This table collects calculated ionisation energy and band gap for 11 single layers, obtained with PBEsol as implemented in VASP. Geometries come from an earlier relaxation with PBE+D3(BJ).

```json
[
  {"crystal": "CrGeTe3", "ionisation energy (eV)": 4.84, "band gap (eV)": 0.2},
  {"crystal": "BiSbTe2Se", "ionisation energy (eV)": 5.12, "band gap (eV)": 0.7},
  {"crystal": "P", "ionisation energy (eV)": 4.93, "band gap (eV)": 0.7},
  {"crystal": "ZrHf2S6", "ionisation energy (eV)": 6.35, "band gap (eV)": 1.1},
  {"crystal": "TiPbBr6", "ionisation energy (eV)": 6.78, "band gap (eV)": 1.5},
  {"crystal": "GeP", "ionisation energy (eV)": 5.60, "band gap (eV)": 1.6},
  {"crystal": "InS", "ionisation energy (eV)": 6.42, "band gap (eV)": 1.9},
  {"crystal": "WS2", "ionisation energy (eV)": 5.70, "band gap (eV)": 1.9},
  {"crystal": "GaSe", "ionisation energy (eV)": 5.88, "band gap (eV)": 2.0},
  {"crystal": "SnO2", "ionisation energy (eV)": 8.43, "band gap (eV)": 2.6},
  {"crystal": "ZrV2H2O6", "ionisation energy (eV)": 7.81, "band gap (eV)": 2.7}
]
```

In general, a higher ionisation energy goes with a larger band gap in this table, though not in every case. For TiPbBr6 and GaSe, the tendency is reversed. Although TiPbBr6 has the higher ionisation energy (6.78 eV against 5.88 eV), its band gap of 1.5 eV is smaller than that of GaSe, 2.0 eV. At 2.7 eV, the band gap of ZrV2H2O6 is the largest in the table, while CrGeTe3 has the smallest, 0.2 eV.